Films with (001) faces: work function, surface energy and density of states near the Fermi level

The table below gives the work function, surface energy and density of states near the Fermi level of 8 films with (001) faces. I calculated all values with LDA in SIESTA.

```
crystal,crystal structure,film,work function (eV),surface energy (J/m²),DOS within 0.2 eV of the Fermi level (states/eV per atom)
TiCu(001),P4/nmm,5.8 Å,3.5,3.3,2.193
VNi2(001),Immm,15.0 Å,4.9,3.6,1.033
IrO2(001),rutile,8.0 Å,4.8,3.4,0.837
Ni3Sn4(001),C2/m,15.3 Å,4.4,1.3,0.553
CrGeTe2(001),Pnnm,6.1 Å,4.7,0.7,0.511
MnAu2(001),I4/mmm,4.3 Å,4.8,2.0,0.481
MgCuO2(001),I4_1/amd,9.1 Å,4.9,0.8,0.404
Li4RhH4(001),I4/m,6.1 Å,3.0,0.9,0.203
```

As a tendency, the surface energy and the density of states near the Fermi level rise together: the crystals whose surface energy is higher are mostly those whose density of states near the Fermi level is higher. Compared with CrGeTe2(001), Li4RhH4(001) has a higher surface energy, 0.9 J/m² against 0.7 J/m². Its density of states near the Fermi level, however, is lower: 0.203 states/eV per atom for Li4RhH4(001) and 0.511 states/eV per atom for CrGeTe2(001). At 3.6 J/m², the surface energy of VNi2(001) is the highest in the set. The lowest surface energy belongs to CrGeTe2(001), with 0.7 J/m².